**Table of Debye temperature, formation energy, elastic constant C13 and Poisson's ratio for crystals of space group P3m1**

For 7 crystals of space group P3m1 I give here the Debye temperature, formation energy, elastic constant C13 and Poisson's ratio. The values come from my own calculations with PET-OMAD-S, run in UPET.

| crystal | elastic Debye temperature (K) | formation energy (eV/atom) | C13 (GPa) | Poisson's ratio |
|---|---|---|---|---|
| Ga5BP2N4 | 554.43 | -0.41 | 73.10 | 0.270 |
| Cd4Hg2Se5S | 164.59 | -0.45 | 38.23 | 0.376 |
| TaNb2WC2 | 377.17 | -0.46 | 149.58 | 0.332 |
| AlGa4InN6 | 565.31 | -0.61 | 89.80 | 0.278 |
| MgCd3Te2S2 | 188.83 | -0.65 | 34.95 | 0.361 |
| Zn3BeS4 | 393.58 | -0.86 | 46.05 | 0.298 |
| AlB5N6 | 1445.70 | -1.16 | 65.18 | 0.204 |

Of the crystals listed, AlB5N6 has the highest Debye temperature, 1445.70 K, and Cd4Hg2Se5S the lowest, 164.59 K. A higher Poisson's ratio mostly goes with a lower Debye temperature in this table. Compare AlGa4InN6 and Ga5BP2N4. Although the Poisson's ratio of AlGa4InN6 (0.278) is higher than that of Ga5BP2N4 (0.270), the Debye temperature of AlGa4InN6 (565.31 K) is higher than that of Ga5BP2N4 (554.43 K). Averaged over the 3 crystals that contain nitrogen, the Debye temperature comes to 855.15 K, against 281.04 K for the rest.